## Computed mean nearest-neighbour distance and degree of spin polarisation near the Fermi level for crystals of three elements

The table lists mean nearest-neighbour distance and degree of spin polarisation near the Fermi level for 8 crystals of three elements, calculated with PBEsol in the unnamed code.

| crystal | structure | mean nearest-neighbour distance (Å) | degree of spin polarisation (%) |
|---|---|---|---|
| ZrCoH3 | Cmcm | 1.7293 | 4.26 |
| Mn2NiS4 | C2/m | 2.2432 | 7.15 |
| Co2RhRu2 | R3m | 2.5396 | 4.40 |
| MnInNi2 | Heusler | 2.5794 | 32.40 |
| CoRu3Mo3 | R3m | 2.6675 | 11.74 |
| Co2AgAu | P-6m2 | 2.6959 | 74.81 |
| DyPtBi | half-Heusler | 2.8852 | 93.70 |
| CaMnBi2 | P4/nmm | 3.0129 | 10.58 |

As a rule, the degree of spin polarisation near the Fermi level is higher in crystals whose mean nearest-neighbour distance is larger. Compare CaMnBi2 and MnInNi2: mean nearest-neighbour distance is 3.0129 Å and 2.5794 Å, degree of spin polarisation near the Fermi level is 10.58 % and 32.40 %. So CaMnBi2 has the larger mean nearest-neighbour distance but the lower degree of spin polarisation near the Fermi level.